Calculations with r2SCAN in the unnamed plane-wave code provided the change in volume per atom and distance to the site's neighbours of the 9 point defects in crystals that contain indium collected in the following table.

```json
[
  {"crystal": "BaIn9Ir2", "crystal structure": "P6/mmm", "defect": "Zn-doped, cell of 24 atoms", "change in volume (%)": -1.24, "mean distance to neighbours (Å)": 3.04},
  {"crystal": "InN", "crystal structure": "wurtzite", "defect": "Cr-doped, cell of 48 atoms", "change in volume (%)": -1.05, "mean distance to neighbours (Å)": 1.90},
  {"crystal": "Nb2InC", "crystal structure": "P6_3/mmc", "defect": "W-doped, cell of 32 atoms", "change in volume (%)": -0.68, "mean distance to neighbours (Å)": 2.13},
  {"crystal": "InNi", "crystal structure": "P6/mmm", "defect": "Ag-doped, cell of 36 atoms", "change in volume (%)": -0.26, "mean distance to neighbours (Å)": 2.63},
  {"crystal": "InCuSe2", "crystal structure": "I-42d", "defect": "Be-doped, cell of 32 atoms", "change in volume (%)": -0.17, "mean distance to neighbours (Å)": 2.27},
  {"crystal": "In", "crystal structure": "hcp", "defect": "Sn-doped, cell of 36 atoms", "change in volume (%)": 0.04, "mean distance to neighbours (Å)": 3.34},
  {"crystal": "In2SbAs", "crystal structure": "P3m1", "defect": "Bi-doped, cell of 36 atoms", "change in volume (%)": 0.50, "mean distance to neighbours (Å)": 2.86},
  {"crystal": "Al3InO6", "crystal structure": "R3", "defect": "Ge-doped, cell of 40 atoms", "change in volume (%)": 1.66, "mean distance to neighbours (Å)": 2.05},
  {"crystal": "Sc3Ga2InN6", "crystal structure": "P3m1", "defect": "S-doped, cell of 48 atoms", "change in volume (%)": 2.42, "mean distance to neighbours (Å)": 2.39}
]
```

Within this table, the distance to the site's neighbours and the change in volume per atom show no clear relation to each other. The largest change in volume per atom in the table belongs to S-doped Sc3Ga2InN6, with 2.42 %. The smallest change in volume per atom is that of Zn-doped BaIn9Ir2, with -1.24 %.